Computed change in volume per atom and distance to the site's neighbours for a set of point defects in crystals that contain selenium

The table below collects the change in volume per atom and distance to the site's neighbours of 12 point defects in crystals that contain selenium, all of which were calculated with PBE+D3(BJ) in the unnamed plane-wave code.

| crystal | crystal structure | defect | change in volume (%) | mean distance to neighbours (Å) |
|---|---|---|---|---|
| WMoSe2S2 | P-6m2 | F-doped, cell of 24 atoms | −0.69 | 2.2912 |
| Ga2In2TeSe3 | P3m1 | Si-doped, cell of 32 atoms | 0.12 | 2.4451 |
| Al8Se5S3 | P3m1 | Zn-doped, cell of 48 atoms | −0.71 | 2.4471 |
| Ga3InTeSe3 | P3m1 | Al-doped, cell of 32 atoms | −0.03 | 2.4745 |
| Ga8Te2Se3S3 | P3m1 | Fe-doped, cell of 48 atoms | −0.98 | 2.5013 |
| GaSe | P-6m2 | 6.25% Ge | 0.79 | 2.5470 |
| TiSn2Se3S3 | P3m1 | Ga-doped, cell of 36 atoms | −1.38 | 2.5552 |
| InSe | P6_3/mmc | Ge-doped, −4.5% biaxial strain in the (0001) plane, cell of 32 atoms | −0.36 | 2.6010 |
| Bi2Se3 | R-3m | 16.7% P | −4.18 | 2.7287 |
| TaSeS | P3m1 | I-doped, cell of 36 atoms | 1.54 | 2.8087 |
| W2Te3Se | Pm | 25% Nb | −0.49 | 2.8279 |
| PtSnSeS3 | P3m1 | I-doped, −0.8% biaxial strain in the (0001) plane, cell of 24 atoms | 2.38 | 3.0080 |

For the crystals considered here, knowing the change in volume per atom says little about the distance to the site's neighbours, as no consistent relation between them can be seen. Within this set, I-doped PtSnSeS3 has the largest change in volume per atom, at 2.38 %, whereas Bi2Se3 with 16.7% P has the smallest change in volume per atom, at −4.18 %.